Results for films that contain chlorine: electron affinity, band gap and ionisation energy

For 7 films that contain chlorine, electron affinity, band gap and ionisation energy were calculated with LDA in SIESTA. The table sums up what came out. All structures used here come from an earlier relaxation with PBEsol.

```
crystal            crystal structure                               film  electron affinity (eV)  band gap (eV)  ionisation energy (eV)
TlBiCl4(010)                    Cmmm                             10.1 Å                     4.8            1.8                   6.669
K4NaCl5(010)                    Immm                             12.3 Å                     1.3            5.0                   6.242
Ge3Cl(111)                         –  10 Å, H-capped, Cl at the surface                     5.7            0.3                   5.945
NaAgBrCl(11-20)                  R3m                              8.1 Å                     3.3            2.4                   5.738
Cs2Ga2Br3Cl3(110)               Fmm2                             15.0 Å                     4.6            0.9                   5.580
AgBi2S3Cl(010)                P2_1/m                              4.0 Å                     4.1            1.5                   5.517
Ga2AsCl(100)                  Pmn2_1                              6.0 Å                     4.8            0.7                   5.466
```

The largest band gap in the table belongs to K4NaCl5(010), at 5.0 eV, and the smallest to Ge3Cl(111), at 0.3 eV. Sorting by band gap mostly sorts by electron affinity in reverse: crystals with a larger band gap generally show a smaller electron affinity. The trend breaks for TlBiCl4(010) and Cs2Ga2Br3Cl3(110). With 1.8 eV against 0.9 eV, the band gap of TlBiCl4(010) is larger, while its electron affinity of 4.8 eV is larger than the 4.6 eV of Cs2Ga2Br3Cl3(110).